Band gaps of crystals of space group P3m1

For 14 crystals of space group P3m1, the band gaps were calculated with HSEsol using VASP 6.6.1, and the results are collected below. Each crystal structure had first been relaxed with PBEsol, and these calculations build on that. The mean atomic mass in the table is not a calculated result. It follows directly from the formula.

| crystal | mean atomic mass (u) | band gap (eV) |
|---|---|---|
| TiSi2C3 | 23.3 | 2.0 |
| ScAlGaN3 | 30.6 | 2.5 |
| NaLi5Sb2 | 37.7 | 1.1 |
| Sc3AlIn2N6 | 39.6 | 1.7 |
| Ga2InN3 | 49.4 | 1.5 |
| ZnCdO2 | 52.4 | 1.4 |
| Al2GaSbAs2 | 65.9 | 0.6 |
| Zn2TeS | 72.6 | 1.2 |
| BeCdTeSe | 82.0 | 1.1 |
| ZnHgS2 | 82.5 | 1.4 |
| Ga2SbAs | 84.0 | 0.0 |
| AlIn7Sb5P3 | 95.8 | 0.0 |
| AlIn3Sb4 | 107.3 | 0.7 |
| Cd2BiBr | 128.4 | 0.0 |

The mean atomic mass mostly falls as the band gap rises. It does not hold for ZnCdO2 and NaLi5Sb2. Here the crystal with the larger band gap, ZnCdO2 (1.4 eV against 1.1 eV), is also the one whose mean atomic mass is higher (52.4 u against 37.7 u).

Likewise, ZnHgS2 does not follow the pattern relative to Al2GaSbAs2. Its band gap is larger (1.4 eV, compared with 0.6 eV for Al2GaSbAs2), and yet its mean atomic mass of 82.5 u is higher than the value of 65.9 u for Al2GaSbAs2. Averaged over the 3 crystals that contain nitrogen, the band gap is 1.9 eV. For the rest it is 0.9 eV. Calculations of this kind do not show whether all of these crystals can actually be made, and some of them exist only on paper.